# Defect formation energy and gap between filled and empty levels computed for point defects in crystals that contain cadmium

Calculations with PBEsol in the unnamed code give the defect formation energy and gap between filled and empty levels of the 7 point defects in crystals that contain cadmium shown in the table.

```
crystal     crystal structure                                                                                              defect  defect formation energy (eV)  gap between filled and empty levels (eV)
MgZnCd2S4                  Pm  S vacancy (next to 1 Cd, 1 Mg and 2 Zn), −1.2% biaxial strain in the (001) plane, cell of 31 atoms                         3.338                                      1.84
Mg2Zn3CdO6               P3m1                                                                 Zn-on-Cd antisite, cell of 48 atoms                        −0.534                                      1.41
Zn3CdSeS3                  Cm                                                                    S interstitial, cell of 33 atoms                         1.910                                      1.13
ZnCd3SeS3                Ima2                                                                  S-on-Se antisite, cell of 32 atoms                        −0.228                                      0.95
MgCdI4                      –                                          I vacancy (next to 1 Cd and 2 Mg), sheet, cell of 35 atoms                         2.845                                      0.00
In2CdO4                spinel                                                                   Na interstitial, cell of 29 atoms                         0.312                                      0.00
CdHg4S5                 I-4m2                                                                   Hg interstitial, cell of 31 atoms                         2.058                                      0.00
```

Within this set, the gap between filled and empty levels does not follow the defect formation energy in any clear way. The defect formation energy is highest for the S vacancy in MgZnCd2S4 and lowest for the Zn-on-Cd antisite in Mg2Zn3CdO6, at 3.338 eV and −0.534 eV respectively.

The defect energies are for neutral defects, with atoms exchanged with the pure elements.